Values of ionisation energy, band gap and electron affinity for 18 films that contain oxygen are given below. They were computed with SIESTA 5.4.2 using LDA. The calculations use structures previously relaxed with r2SCAN.

| crystal | crystal structure | film | ionisation energy (eV) | band gap (eV) | electron affinity (eV) |
|---|---|---|---|---|---|
| YAuO2(10-10) | P6_3/mmc | 15.3 Å | 5.67 | 2.670 | 3.0 |
| KNa2AsO4(100) | I-42m | 14.3 Å | 6.24 | 3.104 | 3.1 |
| ZrO2(100) | C2/m | 6.3 Å | 7.71 | 4.198 | 3.5 |
| Al2O3(11-20) | R3m | 4.5 Å | 6.73 | 2.838 | 3.9 |
| ZrTiO4(110) | C2/m | 11.0 Å | 7.27 | 3.198 | 4.1 |
| KTcO4(001) | I4_1/a | 6.3 Å | 7.63 | 3.466 | 4.2 |
| TiO2(001) | rutile | 5.9 Å | 6.86 | 2.622 | 4.2 |
| SiO2(100) | rutile | 6.3 Å | 8.95 | 4.651 | 4.3 |
| Ge2N2O(110) | Cmc2_1 | 14.8 Å | 6.72 | 2.111 | 4.6 |
| Nb2O5(010) | Pmmn | 12.9 Å | 6.02 | 1.234 | 4.8 |
| Al4GeO8(001) | C2/m | 15.1 Å | 6.92 | 2.001 | 4.9 |
| MgZn2Cd3O6(10-10) | P31m | 10.1 Å | 5.89 | 0.959 | 4.9 |
| ZnCdO2(010) | Cm | 5.1 Å | 6.07 | 1.117 | 5.0 |
| Ag2SO4(010) | Fddd | 5.7 Å | 6.52 | 1.392 | 5.1 |
| GeO2(101) | rutile | 9.7 Å | 7.49 | 1.402 | 6.1 |
| In2O3(001) | C2/m | 19.8 Å | 6.74 | 0.612 | 6.1 |
| TaRhO4(110) | I4_1md | 9.5 Å | 6.67 | 0.293 | 6.4 |
| Au2O3(010) | Fdd2 | 6.4 Å | 6.90 | 0.148 | 6.8 |

Of all entries, SiO2(100) has the largest band gap, at 4.651 eV, and Au2O3(010) the smallest, at 0.148 eV. The data show a general tendency for band gap to fall as electron affinity rises. SiO2(100) departs from the tendency relative to YAuO2(10-10): electron affinity 4.3 eV against 3.0 eV, band gap 4.651 eV against 2.670 eV. Its band gap is thus larger although its electron affinity is larger.